**Computed band gap and volume per atom in crystals that contain nitrogen**

For 14 crystals that contain nitrogen I calculated the band gap and volume per atom with rSCAN, using GPAW. The results are in the table. The mean atomic mass did not need a calculation and simply followed from the chemical formula.

| crystal | structure | band gap (eV) | volume per atom (Å³) | mean atomic mass (u) |
|---|---|---|---|---|
| Ga4P3N | Cm | 0.000 | 18.1 | 48.2 |
| Mg3AsN | Pm-3m | 2.045 | 14.9 | 32.4 |
| InAlN2 | P3m1 | 1.407 | 12.9 | 42.5 |
| TaN | WC type | 0.000 | 10.8 | 97.5 |
| GaAlN2 | P-6m2 | 2.339 | 10.5 | 31.2 |
| InBN2 | R3m | 1.209 | 10.5 | 38.4 |
| AlN | zinc blende | 3.968 | 10.4 | 20.5 |
| NbV2N3 | P-6 | 0.000 | 10.0 | 39.5 |
| AlN | P6_3/mmc | 4.062 | 9.7 | 20.5 |
| VW2N3 | P-6m2 | 0.000 | 9.7 | 76.8 |
| LiZnN | half-Heusler | 1.067 | 9.6 | 28.8 |
| Ge2SiN4 | spinel | 2.271 | 9.3 | 32.8 |
| VMoN2 | P-3m1 | 0.000 | 9.3 | 43.7 |
| B3AsN2 | P3m1 | 0.000 | 8.3 | 22.6 |

Taking only the 4 crystals that contain aluminium, I got a mean band gap of 2.944 eV. The others gave a mean of 0.659 eV. Crystals with a larger band gap mostly had a lower mean atomic mass. InAlN2 and B3AsN2 did not fit this. The band gap of InAlN2 was larger (1.407 eV against 0.000 eV), but its mean atomic mass was higher, 42.5 u against 22.6 u.